Calculations with r2SCAN in VASP 6.6.1 yield the maximum atomic spin moment and degree of spin polarisation near the Fermi level for 12 crystals of three elements. These values make up the table. Before these calculations, the structures were relaxed with PBE. The formula alone fixes the mean atomic mass listed in the table.

```
crystal,max. spin moment of an atom (μB),mean atomic mass (u),degree of spin polarisation (%)
MnCd3O4 (Pm-3m),4.574,57.0,87.93
FeCoNi (I4mm),2.893,57.8,71.29
BaCo2As2 (I4/mmm),0.660,81.0,36.24
HfVN2 (P-3m1),1.458,64.4,44.74
TaVO4 (Cmmm),1.832,49.3,100.00
CrWSb2 (P-3m1),3.394,119.8,29.96
Fe4Si3Ge (R3),1.332,47.5,68.96
VWSb2 (P-3m1),1.904,119.6,13.19
GdMn2Sb2 (P-3m1),6.824,102.1,84.88
SrZrFe4 (F-43m),2.547,67.0,73.90
Mn3Cu3Sn2 (P-6m2),3.680,74.1,43.84
Fe3Cu3Sn2 (P-6m2),2.762,74.4,23.42
```

The degree of spin polarisation near the Fermi level ranges from 13.19 % for VWSb2 to 100.00 % for TaVO4. The mean atomic mass and the degree of spin polarisation near the Fermi level broadly run in opposite directions. Compare GdMn2Sb2 with HfVN2. The mean atomic mass is 102.1 u for GdMn2Sb2 and 64.4 u for HfVN2. The degree of spin polarisation near the Fermi level, however, is 84.88 % for GdMn2Sb2 and 44.74 % for HfVN2, so it is higher for GdMn2Sb2.